Calculated values of maximum gap near the Fermi level, distance to the site's neighbours and change in volume per atom for point defects in crystals that contain zinc

The table below lists 19 point defects in crystals that contain zinc together with their maximum gap near the Fermi level, distance to the site's neighbours and change in volume per atom, all of which were calculated with r2SCAN in VASP.

| crystal | crystal structure | defect | max. gap near the Fermi level (eV) | mean distance to neighbours (Å) | change in volume (%) |
|---|---|---|---|---|---|
| Zn2Co3O8 | P6_3mc | Mg-doped, cell of 26 atoms | 0.5 | 1.925 | 0.17 |
| ZnO | wurtzite | Hf-doped, cell of 36 atoms | 1.2 | 1.967 | 3.37 |
| MgZn2O3 | P3m1 | 16.7% N | 0.3 | 2.023 | 1.57 |
| MgZn2CdO4 | Amm2 | Mn-doped, cell of 32 atoms | 0.5 | 2.043 | 0.50 |
| Cu2ZnSnS4 | I-4 | V-doped, cell of 32 atoms | 0.6 | 2.279 | −1.79 |
| MgZn2CdS4 | P3m1 | Al-doped, cell of 32 atoms | 2.5 | 2.282 | −0.45 |
| Zn2SeS | P-4m2 | Al-doped, cell of 32 atoms | 2.1 | 2.297 | 1.43 |
| Zn8Se3S5 | P3m1 | 12.5% Cu | 1.3 | 2.353 | −1.50 |
| Y4MgZnS8 | F-43m | 6.25% P | 0.4 | 2.359 | 0.51 |
| MgZn5O6 | C222 | Cl-doped, cell of 24 atoms | 1.5 | 2.377 | 5.97 |
| ZnCu2GeS4 | Pmn2_1 | In-doped, cell of 32 atoms | 0.9 | 2.449 | 1.74 |
| MgZnO2 | P3m1 | 5.56% Cl | 1.8 | 2.468 | 3.74 |
| ZnCdHgS3 | P3m1 | 16.7% Ag | 0.8 | 2.501 | −0.86 |
| Zn4Cd2Te3Se3 | P3m1 | 25% Al | 0.3 | 2.514 | −0.95 |
| ZnIn2S4 | I-4 | 25% Sn | 1.2 | 2.583 | 2.50 |
| ZnCdTe2 | P3m1 | Sb-doped, cell of 36 atoms | 1.0 | 2.743 | −0.42 |
| ZnCdHgTe3 | P3m1 | In-doped, cell of 24 atoms | 0.4 | 2.875 | 1.40 |
| Mg3ZnTe4 | P-43m | Cl-doped, cell of 32 atoms | 2.3 | 2.985 | 0.13 |
| ZnTe | zinc blende | Sn-doped, cell of 32 atoms | 0.8 | 3.025 | 3.18 |

Comparing the maximum gap near the Fermi level with the change in volume per atom across the table, we find no consistent pattern connecting them.